This data set contains 6 point defects in crystals that contain germanium. For each, VASP 6.6.1 with PBEsol+D3(BJ) provides the calculated gap between filled and empty levels and maximum atomic spin moment. We take the crystal structures from relaxations carried out with PBE.

```
crystal	crystal structure	defect	gap between filled and empty levels (eV)	max. spin moment of an atom (μB)
Mg2SiGeN4	Pc	N vacancy (site 4 of 4), cell of 31 atoms	0.23	0.14
Si5GeN8	I-4	N vacancy (next to 1 Ge and 2 Si), cell of 27 atoms	0.16	0.16
Si3GeO8	P2/m	Bi-doped, cell of 48 atoms	0.12	0.24
Si3GeSn2N8	Pm	12.5% C	0.12	0.37
Ge2N2O	Cmc2_1	25% H	0.00	0.17
GeSnO4	Cmmm	Ge vacancy, cell of 23 atoms	0.00	0.47
```

The mean gap between filled and empty levels is 0.04 eV among the 3 crystals that contain oxygen and 0.17 eV among the others. In most cases, a crystal whose maximum atomic spin moment is larger has a smaller gap between filled and empty levels. Si3GeSn2N8 with 12.5% C and Ge2N2O with 25% H run against this tendency: Si3GeSn2N8 with 12.5% C has the larger maximum atomic spin moment (0.37 μB against 0.17 μB), yet its gap between filled and empty levels is larger (0.12 eV against 0.00 eV).